# Change in volume per atom, substitution energy and distance to the site's neighbours for a set of point defects in crystals that contain bismuth

The table below lists the change in volume per atom, substitution energy and distance to the site's neighbours of 9 point defects in crystals that contain bismuth, as calculated with MACE-MPA-0+D3(BJ) in MACE.

```
crystal,crystal structure,defect,change in volume (%),substitution energy (eV),mean distance to neighbours (Å)
BiSbTe2Se,R3m,"I-doped, cell of 30 atoms",2.522,-0.33,3.20
Bi3SbTe5Se,R3m,"As-doped, cell of 40 atoms",-0.711,1.00,2.86
BiSb3Te5S,R3m,"As-doped, cell of 40 atoms",-0.907,0.53,2.77
BiSb2Te3,P3m1,"Cl-doped, cell of 36 atoms",-0.267,-0.73,2.99
Bi2Sb2Te5S,Cm,"Ge-doped, cell of 30 atoms",-0.615,0.15,3.07
Bi2Sb2Te3S3,R3m,"Ge-doped, cell of 30 atoms",-1.240,0.44,2.84
Y2NiPdBi2,R3m,"Co-doped, cell of 24 atoms",-0.254,0.73,2.79
AlGaBi2O6,R3,"Mg-doped, cell of 40 atoms",-2.307,-2.01,2.23
BiI,C2/m,"Sn-doped, cell of 24 atoms",0.174,0.51,3.07
```

The smallest change in volume per atom is obtained for Mg-doped AlGaBi2O6, with −2.307 %, and the largest for I-doped BiSbTe2Se, with 2.522 %. As a rule, the crystals with the larger distance to the site's neighbours are also those with the larger change in volume per atom. An exception is found in As-doped Bi3SbTe5Se and Co-doped Y2NiPdBi2: As-doped Bi3SbTe5Se has the larger distance to the site's neighbours of the two (2.86 Å against 2.79 Å), yet its change in volume per atom is smaller than that of Co-doped Y2NiPdBi2 (−0.711 % against −0.254 %).